Crystals that contain iodine: volume per atom and band gap

We calculated the volume per atom and band gap of 8 crystals that contain iodine with r2SCAN. The calculations used the unnamed code. The table gives the results.

```
crystal             structure  volume per atom (Å³)  band gap (eV)
Cs2ZrI6                 Fm-3m                  45.9          2.099
CuI               zinc blende                  27.3          1.669
Cu2HIO                   Pnma                  17.7          1.040
Cs3La3Si2I4                Cc                  45.5          0.764
KSnI3        cubic perovskite                  48.0          0.448
Ag2I3                    R-3c                  32.3          0.000
LaI2                 fluorite                  40.3          0.000
Cs2AuSbI6              P4/mmm                  43.4          0.000
```

We find no clear link between band gap and volume per atom in these crystals.